The densities of states near the Fermi level of 7 crystals that contain platinum are shown below. They were computed with GPAW at the LDA level. Before the calculations, all structures were relaxed with r2SCAN. The mean atomic mass is not a calculated result. It follows from the chemical formula.

| crystal | structure | DOS within 0.2 eV of the Fermi level (states/eV per atom) | mean atomic mass (u) |
|---|---|---|---|
| TiAlPt | P6_3/mmc | 0.730 | 90 |
| Al3NiPtMo | Amm2 | 0.665 | 72 |
| GaPt6Bi | P4/mmm | 0.489 | 181 |
| Al4Ni3Pt | P4/mmm | 0.403 | 60 |
| PtSn4 | Ccce | 0.336 | 134 |
| NiPtSi2 | Pmc2_1 | 0.256 | 77 |
| PdPtSi2 | P2_1/m | 0.245 | 89 |

These crystals show no clear trend in the mean atomic mass with the density of states near the Fermi level. The mean density of states near the Fermi level is 0.599 states/eV per atom for the 3 crystals that contain aluminium. It is 0.332 states/eV per atom for the rest. TiAlPt has the highest density of states near the Fermi level in the table (0.730 states/eV per atom). The lowest belongs to PdPtSi2 (0.245 states/eV per atom).